Table: bulk modulus, minimum optical phonon frequency and volume per atom of crystals of space group P3m1

Values of bulk modulus, minimum optical phonon frequency and volume per atom were calculated for 16 crystals of space group P3m1 using r2SCAN in the unnamed code and are tabulated here.

```
crystal	bulk modulus (GPa)	min. optical phonon at Γ (cm⁻¹)	volume per atom (Å³)
MgZn2Se3	59.0	48	23.9
AlCuAg	116.5	79	14.8
LiCuIBr	27.6	40	26.7
MgZn2Te3	44.7	37	30.2
InAlSb2	49.2	40	32.2
HfAl2W3C2	203.9	61	13.9
Al2CuPt	139.5	80	14.4
Ta3MoC2	273.6	74	13.5
TiVCN	295.7	257	9.2
TaVMoP3	204.5	146	14.5
TiWC	257.4	180	12.5
HfWSi	161.4	109	17.8
CuPdSnSb	100.7	103	19.6
MgHfN2	183.2	142	12.4
TiAlAg	108.6	70	16.6
Ga3InSb4	48.1	30	30.4
```

Crystals with a higher bulk modulus tend to have a higher minimum optical phonon frequency as well, though not without exception. HfAl2W3C2 is an exception to this: its bulk modulus is higher than that of CuPdSnSb (203.9 GPa against 100.7 GPa), yet its minimum optical phonon frequency is lower (61 cm⁻¹ against 103 cm⁻¹). The largest and smallest values of minimum optical phonon frequency are found for TiVCN (257 cm⁻¹) and Ga3InSb4 (30 cm⁻¹) respectively.